The table lists 14 zinc-doped crystals with their substitution energy and distance to the site's neighbours. All values were calculated with MACE-MPA-0 in MACE 0.3.16.

```
crystal	crystal structure	defect	substitution energy (eV)	mean distance to neighbours (Å)
BN	–	Zn-doped, sheet, cell of 32 atoms	3.74	1.834
InAlN2	R3m	Zn-doped, cell of 28 atoms	0.27	2.037
Al2SiO5	Pnnm	Zn-doped, cell of 32 atoms	5.26	2.107
Al3Co	P4/mmm	Zn-doped, cell of 32 atoms	1.23	2.632
AlGaInAs3	Pm	Zn-doped, cell of 24 atoms	0.47	2.504
GaAgSe2	I-42d	Zn-doped, cell of 32 atoms	-0.48	2.554
GaInTe2	–	Zn-doped, sheet, cell of 36 atoms	0.29	2.715
GaSe	–	Zn-doped, sheet, cell of 36 atoms	0.22	2.501
AlN	wurtzite	Zn-doped, cell of 48 atoms	3.08	2.036
Pd2SiGe	Pmc2_1	Zn-doped, cell of 32 atoms	0.01	2.690
CdSnAs2	R-3m	Zn-doped, cell of 28 atoms	0.08	2.723
CoNi4Si10	Immm	Zn-doped, cell of 30 atoms	3.12	2.480
Al3Ga2SbAs4	R3m	Zn-doped, cell of 30 atoms	0.29	2.486
AlCuTe2	R-3m	Zn-doped, cell of 28 atoms	-0.40	2.863
```

Crystals with a larger distance to the site's neighbours tend to have a lower substitution energy. The rule is not strict. Compare Zn-doped Al3Co and Zn-doped InAlN2. Zn-doped Al3Co has the larger distance to the site's neighbours, 2.632 Å against 2.037 Å. But its substitution energy, 1.23 eV, is higher than the 0.27 eV of Zn-doped InAlN2. Zn-doped AlCuTe2 has the largest distance to the site's neighbours in the table, at 2.863 Å. Zn-doped BN has the smallest distance to the site's neighbours, at 1.834 Å. Each defect carries no charge. The energies assume atoms are exchanged with the pure elements.